Crystals that contain sulfur, calculated elastic constant C44 and elastic constant C33

For 13 crystals that contain sulfur, the elastic constant C44 and elastic constant C33 were calculated with PET-MAD-S 1.6 in UPET and are given in the table.

```
crystal     structure  C44 (GPa)  C33 (GPa)
TiTl2As2S6        P-3         10         32
Li4Cd2CS2      P4/mmm         21         55
Na2SrSiS4       I-42m         14         64
ZnHg4S5         I-4m2         25         75
ZnPbS2            R3m         13         77
Hg2TeS           P3m1         11         78
Cd2SeS           P3m1         13         84
P3Se2S          P-3m1         28         98
Li2HfWS6           R3          4         98
ScZn2CuS4       I-42m         34         98
ZnHg4S5           R3m         15        101
GeSnSeS        P4/mmm         17        128
CdCuS2           P3m1         12        130
```

Of all entries, CdCuS2 has the highest elastic constant C33, at 130 GPa, and TiTl2As2S6 the lowest, at 32 GPa. No clear link between elastic constant C33 and elastic constant C44 appears here.

The list may include crystals that cannot be made. Such calculations do not decide this, and some entries exist only on paper.